# Crystals of four elements: mean nearest-neighbour distance, Debye temperature and Poisson's ratio

For 10 crystals of four elements I ran PBEsol calculations in VASP. The table gives the resulting mean nearest-neighbour distance, Debye temperature and Poisson's ratio.

| crystal | structure | mean nearest-neighbour distance (Å) | elastic Debye temperature (K) | Poisson's ratio |
|---|---|---|---|---|
| Cd4TeSeS2 | Cm | 2.584 | 185.45 | 0.368 |
| Mg3Zn3Te5Se | P31m | 2.612 | 199.63 | 0.338 |
| Mg4AgPd3Sb4 | P-43m | 2.724 | 263.56 | 0.331 |
| Ba2TaGaO6 | Fm-3m | 2.167 | 476.68 | 0.272 |
| NaLiTa2O6 | Fm-3m | 2.134 | 592.86 | 0.272 |
| K2Li2TeS | Imma | 2.822 | 251.26 | 0.242 |
| Ba2TiMnO6 | Fm-3m | 2.105 | 607.54 | 0.235 |
| GaBSbN | Pmn2_1 | 1.843 | 470.49 | 0.233 |
| HfVCN | P4/mmm | 2.140 | 650.70 | 0.224 |
| Li6BrClO2 | P4/mmm | 2.096 | 562.08 | 0.204 |

A larger mean nearest-neighbour distance tends to go with a higher Poisson's ratio, though not in every case. K2Li2TeS and Cd4TeSeS2 go against this. K2Li2TeS has the larger mean nearest-neighbour distance (2.822 Å against 2.584 Å), yet its Poisson's ratio is lower: 0.242 against 0.368.

I also find HfVCN and Ba2TiMnO6 out of line. With 2.140 Å for HfVCN and 2.105 Å for Ba2TiMnO6, HfVCN has the larger mean nearest-neighbour distance. Its Poisson's ratio, 0.224, is still lower than that of Ba2TiMnO6, 0.235. K2Li2TeS has the largest mean nearest-neighbour distance in the table, 2.822 Å. GaBSbN has the smallest, 1.843 Å. The mean nearest-neighbour distance hardly differs between NaLiTa2O6 (2.134 Å) and Li6BrClO2 (2.096 Å). The Poisson's ratio does: 0.272 against 0.204.